# Crystals of two elements, with computed extinction coefficient at 193 nm, melting point, onset of strong absorption and formation energy

The table below lists the extinction coefficient at 193 nm, melting point, onset of strong absorption and formation energy of 6 crystals of two elements, as calculated with r2SCAN in VASP. A machine-learned potential gave a first melting point, which was then corrected to r2SCAN.

| crystal | structure | extinction coefficient at 193 nm | melting point (K) | onset of absorption above 10 per μm (eV) | formation energy (eV/atom) |
|---|---|---|---|---|---|
| Mg2Si | antifluorite | 2.19 | 1411 | 2.41 | -0.203 |
| SnTe | rock salt | 1.66 | 957 | 0.73 | -0.263 |
| BP | zinc blende | 4.74 | 2501 | 3.76 | -0.494 |
| PbSe | rock salt | 1.41 | 1304 | 1.69 | -0.682 |
| MgSe | rock salt | 2.33 | 1748 | 4.28 | -1.461 |
| MgSe | zinc blende | 1.80 | 1579 | 4.53 | -1.470 |

The extinction coefficient at 193 nm and the melting point are seen to rise together in most cases, so that crystals with a higher extinction coefficient at 193 nm tend to show a higher melting point. Exceptions do occur. For Mg2Si, an extinction coefficient at 193 nm of 2.19 is found together with a melting point of 1411 K, and for MgSe (zinc blende), an extinction coefficient at 193 nm of 1.80 together with a melting point of 1579 K. Thus Mg2Si has the higher extinction coefficient at 193 nm, but its melting point is lower. Averaged over the 3 crystals that have the rock-salt structure, the extinction coefficient at 193 nm comes to 1.80, against 2.91 for the crystals that do not. The highest extinction coefficient at 193 nm in the table is found for BP, at 4.74, and the lowest extinction coefficient at 193 nm for PbSe, at 1.41.